The table holds 13 crystals that contain antimony. It lists their mean nearest-neighbour distance and density. SevenNet 0.13.0 was used to compute these with SevenNet-l3i5. The mean atomic mass does not come from the calculations. The formula fixes it.

```
crystal            mean nearest-neighbour distance (Å)  density (g/cm³)  mean atomic mass (u)
Bi3Sb5 (R3m)                                    2.9789             7.55                154.47
GeSb2Te4 (R-3m)                                 2.9925             6.40                118.08
Y2AlFe2Sb (Amm2)                                2.6688             5.93                 73.04
InBSb2 (R3m)                                    2.4933             5.75                 92.29
CsHfSb (P4/nmm)                                 3.1932             5.60                144.39
AlGaSb2N4 (Pm)                                  1.9774             5.49                 49.53
NbSbO4 (Pnna)                                   1.9589             5.34                 46.44
Ga4SbAs3 (P-43m)                                2.5262             5.15                 78.18
AlGa3Sb4 (Pmm2)                                 2.6765             5.06                 90.40
AlGa2Sb3 (P3m1)                                 2.6799             4.94                 88.62
Al2GaSb2As (P3m1)                               2.5977             4.33                 73.69
Al2SbP (R3m)                                    2.4703             3.40                 51.67
KMgSb (P4/nmm)                                  3.1847             3.13                 61.72
```

The largest mean nearest-neighbour distance belongs to CsHfSb, with 3.1932 Å. The smallest belongs to NbSbO4, with 1.9589 Å. The mean atomic mass mostly grows with the mean nearest-neighbour distance. A few crystals may break this pattern.

Compare KMgSb with InBSb2. The mean nearest-neighbour distance is larger for KMgSb, at 3.1847 Å against 2.4933 Å. The mean atomic mass of KMgSb, 61.72 u, is nevertheless lower than that of InBSb2, 92.29 u. CsHfSb has a mean nearest-neighbour distance of 3.1932 Å, and KMgSb one of 3.1847 Å. These are nearly equal. The mean atomic mass is 144.39 u for CsHfSb but 61.72 u for KMgSb. Not all of these crystals are known to be makeable. Calculations like these cannot decide that. Some exist only on paper.